# Minimum direct gaps of crystals of four elements

Quantum ESPRESSO 7.5 calculations at the PBE level supplied the minimum direct gaps of the 19 crystals of four elements collected here. The structures themselves come from an earlier relaxation with r2SCAN. The mean atomic mass is not a calculated result. It follows directly from the chemical formula.

| crystal | structure | mean atomic mass (u) | minimum direct gap (eV) |
|---|---|---|---|
| LaY5Al2O12 | Cm | 41.47 | 4.62 |
| LaScTa2O8 | P2 | 56.15 | 4.14 |
| CaZr2PbO6 | P4/mmm | 52.57 | 2.96 |
| ZrSnPb2O6 | Cm | 72.03 | 2.62 |
| Zr2HfPb3O9 | Cmmm | 75.10 | 2.47 |
| Cs2AgBiBr6 | Fm-3m | 106.21 | 2.30 |
| ZrSiGe2O8 | Cmmm | 32.71 | 2.27 |
| LaNbPb2O6 | Pmm2 | 74.22 | 2.09 |
| BaSrTi2O6 | P4/mmm | 41.67 | 2.06 |
| Ba3ZrTi2O9 | P4mm | 49.53 | 2.05 |
| HfSi2GeO8 | Pmmm | 36.27 | 1.93 |
| Mg2PbTe2Se | Imm2 | 98.33 | 1.67 |
| SrCaSn2O6 | Fm-3m | 46.11 | 1.58 |
| Sc2AlIn3N6 | Amm2 | 45.45 | 1.52 |
| ScNbPb2O6 | P4/mmm | 64.83 | 1.49 |
| Zn2Pb3Se2S3 | Cm | 100.65 | 1.28 |
| YScAlN3 | Imm2 | 33.81 | 1.13 |
| ZrSnPb2Se6 | Cm | 109.82 | 0.95 |
| Zn3CdTe2S2 | Cmm2 | 78.48 | 0.72 |

The largest minimum direct gap in the table belongs to LaY5Al2O12, at 4.62 eV, and the smallest minimum direct gap to Zn3CdTe2S2, at 0.72 eV. There is no obvious trend linking mean atomic mass to minimum direct gap among these crystals. Those that contain lanthanum, 3 in all, reach a mean minimum direct gap of 3.62 eV, while the remaining crystals average 1.81 eV.